Here we look at 15 crystals that contain barium. For each one, the table gives the formation energy, mean nearest-neighbour distance and band gap as calculated with r2SCAN using VASP.

\begin{tabular}{lrrrr}
\hline
crystal & structure & formation energy (eV/atom) & mean nearest-neighbour distance (Å) & band gap (eV) \\
\hline
Ba3Hf2TiO9 & P4/mmm & -3.645 & 2.2001 & 2.2 \\
BaSrTaSnO6 & P4/mmm & -2.813 & 2.1990 & 0.0 \\
Ba4SrSn5O15 & P4/mmm & -2.496 & 2.2264 & 1.6 \\
Ba2ScBiO6 & Fm-3m & -2.713 & 2.2725 & 2.3 \\
BaCaZrNbO6 & Amm2 & -3.324 & 2.1560 & 0.0 \\
BaSbPO2 & P4/mmm & -1.210 & 2.3890 & 0.0 \\
BaGa5 & P6/mmm & -0.287 & 2.8464 & 0.0 \\
BaNa6Sb & R-3m & -0.182 & 3.3410 & 0.0 \\
Ba3N & P6\_3/mcm & -0.479 & 2.7206 & 0.0 \\
Ba2LaRuO6 & R-3 & -2.708 & 2.1650 & 1.0 \\
BaIr2B2 & I4/mmm & -0.605 & 2.3907 & 0.0 \\
Ba2SnPbO6 & P4/mmm & -2.208 & 2.2549 & 0.0 \\
BaPtSi3 & I4mm & -0.643 & 2.6512 & 0.0 \\
BaSrCaWO6 & I-4 & -3.077 & 2.1169 & 3.5 \\
Ba2ScSnO6 & Fm-3m & -2.823 & 2.2436 & 0.0 \\
\hline
\end{tabular}

Looking down the column, BaNa6Sb has the largest mean nearest-neighbour distance in the table (3.3410 Å), while BaSrCaWO6 has the smallest (2.1169 Å). One trend stands out: when the mean nearest-neighbour distance is larger, the formation energy is in most cases higher too. Looking closely, Ba2ScSnO6 and Ba2LaRuO6 do not fit the pattern. The mean nearest-neighbour distance is 2.2436 Å for Ba2ScSnO6 and 2.1650 Å for Ba2LaRuO6, while the formation energy is -2.823 eV/atom for Ba2ScSnO6 and -2.708 eV/atom for Ba2LaRuO6, so the formation energy of Ba2ScSnO6 is lower.